## Crystals of two elements: minimum direct gaps

Calculated values of the minimum direct gaps follow for 12 crystals of two elements. The method is LDA, and the program is VASP 6.6.1. The geometries come from an earlier relaxation with r2SCAN. The column of mean atomic mass is derived from the formula and is not a result of the calculations.

```
crystal  structure  mean atomic mass (u)  minimum direct gap (eV)
MgH2          Pnma                  8.77                     3.20
CdTe      wurtzite                120.00                     0.48
Si2C3        I-4m2                 18.44                     1.55
SiGe5        I-4m2                 65.21                     0.36
SiC         P6_3mc                 20.05                     3.04
Si3Sn         C2/m                 50.74                     0.48
SnS2         Fd-3m                 60.94                     1.14
KCl      CsCl type                 37.27                     4.82
Si3Sn2        C2/m                 64.33                     0.23
Nb2O5       I4/mmm                 37.97                     0.96
SnC           P3m1                 65.36                     0.86
SiC       wurtzite                 20.05                     3.89
```

In the table, KCl has the largest minimum direct gap, at 4.82 eV, and Si3Sn2 has the smallest minimum direct gap, at 0.23 eV. Crystals with a larger minimum direct gap mostly have a lower mean atomic mass.

An exception: KCl, with a larger minimum direct gap than Si2C3 (4.82 eV against 1.55 eV), has a mean atomic mass of 37.27 u, which is higher than the 18.44 u of Si2C3. The 4 crystals that contain tin have a mean minimum direct gap of 0.68 eV. The others have a mean of 2.29 eV.